In the following table, 9 crystals that contain selenium are compared by their minimum direct gaps, as calculated with PBE in CP2K. Unlike the other columns, the mean atomic mass is derived from the formula rather than from the calculations.

\begin{tabular}{lrrr}
\hline
crystal & structure & mean atomic mass (u) & minimum direct gap (eV) \\
\hline
Mg2HgSe2S & Imm2 & 73.20 & 1.1 \\
Zn5CdSe6 & P3m1 & 76.09 & 0.8 \\
Nb2Pd3Se8 & Pbam & 87.45 & 0.7 \\
LaTa2AlSe8 & C2 & 96.63 & 0.5 \\
Mg2Cd3Te4Se & Cm & 97.52 & 1.1 \\
PtSnSe4 & Imma & 104.95 & 0.4 \\
Pb4SeS3 & R-3m & 125.49 & 0.3 \\
ZnHgPb6Se8 & P2/m & 133.81 & 0.7 \\
SnPb4Se5 & R-3m & 134.24 & 0.3 \\
\hline
\end{tabular}

Crystals with a higher mean atomic mass generally have a smaller minimum direct gap. Compared with Nb2Pd3Se8, Mg2Cd3Te4Se has a higher mean atomic mass (97.52 u versus 87.45 u) but a larger minimum direct gap (1.1 eV versus 0.7 eV), contrary to the general pattern. ZnHgPb6Se8 likewise departs from the trend. Its mean atomic mass (133.81 u) is higher than that of PtSnSe4 (104.95 u), while its minimum direct gap, at 0.7 eV, is larger than the 0.4 eV of PtSnSe4. Separating the 3 crystals that contain lead from the rest gives mean minimum direct gap values of 0.4 eV and 0.8 eV respectively.